Below are 13 crystals of space group P-4m2 that contain oxygen with their band gap and density, calculated with PBEsol using VASP 6.6.1.

```
crystal        band gap (eV)  density (g/cm³)
Li4Hf2SiGeO10          4.688             5.42
Cu2SO                  0.000             5.34
Li4Zr2SiGeO10          4.536             3.88
HfGeO4                 1.113             8.40
Rb4AlGa3O8             2.786             4.14
CaCdO2                 1.327             4.60
HfV2GeO8               0.000             6.84
Zr2HfNbO8              0.000             7.45
NbSnO4                 0.000             7.12
SiGeSn2O8              2.460             2.75
Hf3WO8                 0.000            11.19
Li4Ti2SiGeO10          3.460             3.41
ZrHf2WO8               0.000             9.98
```

The density mostly goes down as the band gap goes up. Li4Hf2SiGeO10 and SiGeSn2O8 go against this. Li4Hf2SiGeO10 has the larger band gap (4.688 eV against 2.460 eV), yet its density is higher (5.42 g/cm³ against 2.75 g/cm³). Swapping one element for the next one down its group raises the density each time: Li4Ti2SiGeO10 3.41 g/cm³, Li4Zr2SiGeO10 3.88 g/cm³, Li4Hf2SiGeO10 5.42 g/cm³. The density is highest for Hf3WO8 (11.19 g/cm³) and lowest for SiGeSn2O8 (2.75 g/cm³). The mean density is 8.21 g/cm³ among the 6 crystals that contain hafnium and 4.46 g/cm³ among the others.